## Crystals of space group I4_1md, band gaps

I calculated the band gaps of 10 crystals of space group I4_1md with HSE06 in VASP, and the table below lists the results. Geometries: relaxed earlier with PBEsol, then kept fixed for these calculations. The mean atomic mass is not a result of the calculations. It follows from the formula.

\begin{tabular}{lrr}
\hline
crystal & mean atomic mass (u) & band gap (eV) \\
\hline
TaN & 97.5 & 1.06 \\
TaCrO4 & 49.5 & 3.74 \\
In2Te3 & 122.5 & 1.93 \\
ZrTiO4 & 33.8 & 3.93 \\
NbAs & 83.9 & 0.00 \\
TaP & 106.0 & 0.00 \\
HfSiO4 & 45.1 & 5.10 \\
HfTiO4 & 48.4 & 3.96 \\
Al2Te3 & 87.4 & 2.31 \\
PdF4 & 36.5 & 2.84 \\
\hline
\end{tabular}

The band gap and the mean atomic mass tend to move in opposite directions in this table, although a few rows break the pattern. In2Te3 and NbAs do not fit the trend: band gap 1.93 eV against 0.00 eV, yet mean atomic mass 122.5 u against 83.9 u, so the mean atomic mass of In2Te3 is higher.